The table lists ionisation energy, minimum direct gap and electron affinity for 7 films that contain indium, calculated with PBE+D3(BJ) in PySCF. Structures used here come from an earlier relaxation with PBEsol.

| crystal | crystal structure | film | ionisation energy (eV) | minimum direct gap (eV) | electron affinity (eV) |
|---|---|---|---|---|---|
| In2SbAs(110) | – | 9 Å, Sb at the surface | 4.393 | 0.653 | 3.7 |
| In3Sb2P(010) | Imm2 | 6.7 Å | 4.786 | 0.692 | 4.5 |
| In2AsN(110) | – | 9 Å, N at the surface | 4.832 | 0.164 | 4.7 |
| InAs(110) | – | 9 Å, As at the surface | 4.887 | 0.887 | 4.0 |
| InTe(010) | C2/m | 8.9 Å | 4.925 | 0.693 | 4.4 |
| In3SbAsP(11-20) | P3m1 | 4.4 Å | 5.019 | 1.705 | 3.5 |
| In2AsP(110) | – | 9 Å, P at the surface | 5.202 | 0.940 | 4.3 |

A higher ionisation energy mostly goes with a larger minimum direct gap in this table. In2AsN(110) and In2SbAs(110) do not follow this tendency. In2AsN(110) has the higher ionisation energy (4.832 eV against 4.393 eV), but its minimum direct gap is smaller (0.164 eV against 0.653 eV). Of all entries, In3SbAsP(11-20) shows the largest minimum direct gap (1.705 eV) and In2AsN(110) the smallest (0.164 eV). The mean minimum direct gap is 1.112 eV among the 3 crystals that contain phosphorus and 0.599 eV among the rest.